### Tabulated density and mean nearest-neighbour distance for crystals of space group Fd-3m

For 11 crystals of space group Fd-3m, the density and mean nearest-neighbour distance were calculated with r2SCAN in GPAW, and the results are collected in the following table. Unlike the other quantities, the mean atomic mass follows from the formula and is not a calculated result.

| crystal | density (g/cm³) | mean nearest-neighbour distance (Å) | mean atomic mass (u) |
|---|---|---|---|
| Ta | 16.1 | 2.8591 | 180.95 |
| AuPd | 15.2 | 2.7819 | 151.69 |
| ZnAg | 9.1 | 2.7381 | 86.62 |
| GaInAs2 | 6.6 | 2.7172 | 83.60 |
| LiSi | 1.9 | 2.6995 | 17.51 |
| SnS2 | 4.3 | 2.5768 | 60.94 |
| NbVC2 | 6.9 | 2.1433 | 41.97 |
| Sn2Bi2O7 | 8.5 | 2.1263 | 69.76 |
| Cu2O | 3.2 | 1.8224 | 47.70 |
| GaH3 | 2.4 | 1.7490 | 18.19 |
| AlH3 | 1.1 | 1.7101 | 7.50 |

A tendency is seen for the density to increase with the mean atomic mass: crystals with a higher mean atomic mass mostly show a higher density. Comparison of SnS2 with NbVC2 shows a departure from this pattern. The mean atomic mass of SnS2 is higher (60.94 u compared with 41.97 u), whereas its density is lower (4.3 g/cm³ compared with 6.9 g/cm³). That SnS2 is less dense than NbVC2, although its atoms are heavier, is due to the greater room they occupy. Each atom in SnS2 takes up 23.65 Å³ on average, as against 10.12 Å³ in NbVC2. Among the crystals listed, Ta has the highest density, at 16.1 g/cm³, whereas the lowest density, 1.1 g/cm³, belongs to AlH3.